## Computed density of states near the Fermi level and work function across films with (11-20) faces

Below are 8 films with (11-20) faces. For each, the table gives density of states near the Fermi level and work function, calculated with LDA in Quantum ESPRESSO. The structures were relaxed beforehand with PBE, a different method.

```
crystal          crystal structure                    film  DOS within 0.2 eV of the Fermi level (states/eV per atom)  work function (eV)
Ta2V3B10(11-20)                  –  8 Å, Ta at the surface                                                        0.3                4.91
Al3NiPt(11-20)                P3m1                   8.3 Å                                                        0.3                4.92
ZrNb2N3(11-20)                   –  9 Å, Zr at the surface                                                        0.6                3.87
TaNb2N3(11-20)                   –  9 Å, Ta at the surface                                                        0.6                4.73
In2SbAs(11-20)                R-3m                   8.3 Å                                                        0.6                4.83
NbN(11-20)                 WC type                   7.4 Å                                                        0.6                4.34
ZnInNiSb(11-20)               P3m1                   8.5 Å                                                        0.6                4.69
HfWC(11-20)                      –  8 Å, Hf at the surface                                                        0.7                3.79
```

Compare the two ends. Al3NiPt(11-20) shows the largest work function, 4.92 eV. HfWC(11-20) shows the smallest work function, 3.79 eV. Look at work function and density of states near the Fermi level side by side. A larger work function usually comes with a lower density of states near the Fermi level.